### Densities of states near the Fermi level for crystals that contain tungsten

FLEUR MaX-R8.1 calculations with LDA (VWN) give the densities of states near the Fermi level listed here for 12 crystals that contain tungsten. All geometries come from an earlier relaxation with LDA. The mean atomic mass is not a calculated result. It follows from the formula.

| crystal | structure | mean atomic mass (u) | DOS within 0.2 eV of the Fermi level (states/eV per atom) |
|---|---|---|---|
| WC | P6_3mc | 97.9 | 0.44 |
| Nb2W2Mo | I4/mmm | 129.9 | 0.53 |
| HfV2W3 | Cmmm | 138.6 | 0.94 |
| ZrWC2 | R-3m | 74.8 | 0.28 |
| WMo | Cmm2 | 139.9 | 0.53 |
| NbW2CN2 | P-6m2 | 83.4 | 0.29 |
| TiWC2 | R-3m | 63.9 | 0.31 |
| HfWC2 | R-3m | 96.6 | 0.27 |
| ZrV2W3 | Cmmm | 124.1 | 0.90 |
| WMo | CsCl type | 139.9 | 0.53 |
| TiWSi4 | F222 | 57.3 | 0.33 |
| W2N | I4_1/amd | 127.2 | 0.58 |

- The density of states near the Fermi level is highest for HfV2W3, at 0.94 states/eV per atom, and lowest for HfWC2, at 0.27 states/eV per atom.
- Crystals with a higher density of states near the Fermi level mostly have a higher mean atomic mass as well.
- Compare TiWSi4 and HfWC2: the density of states near the Fermi level is higher for TiWSi4 (0.33 states/eV per atom, against 0.27 states/eV per atom), but the mean atomic mass is lower (57.3 u, against 96.6 u).
- The 5 crystals that contain carbon have a mean density of states near the Fermi level of 0.32 states/eV per atom, the others one of 0.62 states/eV per atom.
- TiWC2 0.31 states/eV per atom, ZrWC2 0.28 states/eV per atom, HfWC2 0.27 states/eV per atom: only one element changes, down the group, and the density of states near the Fermi level drops with each step.